This table reports calculated formation energy, density of states near the Fermi level, volume per atom and density for 15 crystals of three elements. All values come from PBEsol calculations performed in GPAW.

| crystal | structure | formation energy (eV/atom) | DOS within 0.2 eV of the Fermi level (states/eV per atom) | volume per atom (Å³) | density (g/cm³) |
|---|---|---|---|---|---|
| TaNb2N3 | P-6m2 | -1.318 | 0.093 | 10.62 | 10.66 |
| CoPtSi2 | Pmc2_1 | -0.704 | 0.228 | 13.14 | 9.80 |
| CoNi2Sn | Heusler | -0.032 | 1.447 | 12.57 | 9.74 |
| MnRhGe | P-62m | -0.317 | 0.540 | 14.35 | 8.89 |
| FeNiB | Fmmm | -0.305 | 0.844 | 8.63 | 8.04 |
| LaCo2C2 | I4/mmm | -0.241 | 0.488 | 11.88 | 7.85 |
| Zr3NbN4 | P4/mmm | -1.767 | 0.365 | 11.40 | 7.69 |
| Nb5Se2S2 | C2/m | -0.912 | 0.531 | 17.44 | 7.27 |
| Ba3LaBi2 | Immm | -0.760 | 1.035 | 40.70 | 6.59 |
| Ba2AlPd2 | Fdd2 | -0.544 | 0.686 | 26.29 | 6.50 |
| Ba3LaAs2 | Immm | -0.854 | 0.854 | 33.97 | 5.71 |
| SiGe4C3 | P3m1 | 1.113 | 0.278 | 14.90 | 4.94 |
| HgGeH6 | Fm-3m | 0.330 | 0.125 | 11.97 | 4.84 |
| VSO | Pmn2_1 | -1.498 | 0.535 | 13.21 | 4.15 |
| NaTiO3 | P4mm | -2.190 | 0.589 | 13.05 | 3.03 |

No clear relation between formation energy and density is apparent in this table. The 3 crystals that contain germanium have a mean formation energy of 0.375 eV/atom, compared with -0.927 eV/atom for the remaining ones. Among the crystals in the table, SiGe4C3 has the highest formation energy, at 1.113 eV/atom, and NaTiO3 has the lowest formation energy, at -2.190 eV/atom.